Calculated values, PET-OMAD-S in UPET 0.3.1: maximum zone-centre phonon frequency without LO shift and elastic constant C13 for 7 crystals of four elements, one row per crystal. The mean atomic mass is fixed by the formula, so it is not part of the calculated results.

| crystal | max. phonon at Γ, no LO shift (cm⁻¹) | mean atomic mass (u) | C13 (GPa) |
|---|---|---|---|
| Al5InP3N3 (P3m1) | 672 | 32.1 | 75.27 |
| YSc2AlN4 (I4/mmm) | 541 | 32.7 | 113.96 |
| GaInCu2S4 (I-42m) | 351 | 55.0 | 66.80 |
| Ga3InTl2P6 (P-4m2) | 341 | 76.5 | 52.73 |
| Hf3Ta2Nb2N7 (R3m) | 597 | 84.4 | 227.37 |
| Hf2W2PbS6 (P4/mmm) | 389 | 102.2 | 55.01 |
| AuGe2SbTe5 (P3m1) | 168 | 122.4 | 48.72 |

Hf3Ta2Nb2N7 has the highest elastic constant C13 in the table (227.37 GPa), and AuGe2SbTe5 has the lowest elastic constant C13 (48.72 GPa). On the whole the elastic constant C13 goes up with the maximum zone-centre phonon frequency without LO shift, with some exceptions. Al5InP3N3 and YSc2AlN4 do not fit the trend: maximum zone-centre phonon frequency without LO shift 672 cm⁻¹ against 541 cm⁻¹, yet elastic constant C13 75.27 GPa against 113.96 GPa, so the elastic constant C13 of Al5InP3N3 is lower.

I should keep in mind that some of these crystals are only hypothetical. The calculations say nothing about whether they can be made.